Calculated work function and maximum atomic spin moment of single layers

Here 16 single layers are compared by their work function and maximum atomic spin moment, each value calculated with PBE as implemented in SIESTA.

```
crystal     work function (eV)  max. spin moment of an atom (μB)
CoPd5Br2                 5.198                               2.3
Ni2CuI6                  5.417                               1.2
VSnSe3S                  5.447                               1.1
Cr3PtSe8                 5.580                               2.6
CrPt3Se8                 5.599                               2.7
CrSe2                    5.641                               2.5
CrCo3S4Br4               5.684                               2.7
Cr3CoS4Br4               5.710                               2.8
VCl3                     5.746                               2.0
VCrCl6                   5.892                               3.0
TiNbS4                   6.034                               0.5
VSnS4                    6.068                               0.9
TiVO4                    6.288                               1.0
FeCuCl4                  6.330                               3.8
FeRhO4                   7.161                               2.1
FeCoO4                   7.515                               2.1
```

For this set, knowing maximum atomic spin moment tells us little about work function. Of all entries, FeCoO4 shows the largest work function (7.515 eV), while CoPd5Br2 shows the smallest (5.198 eV). If only the 3 crystals that contain iron are taken, the mean work function is 7.002 eV. Without them it is 5.716 eV.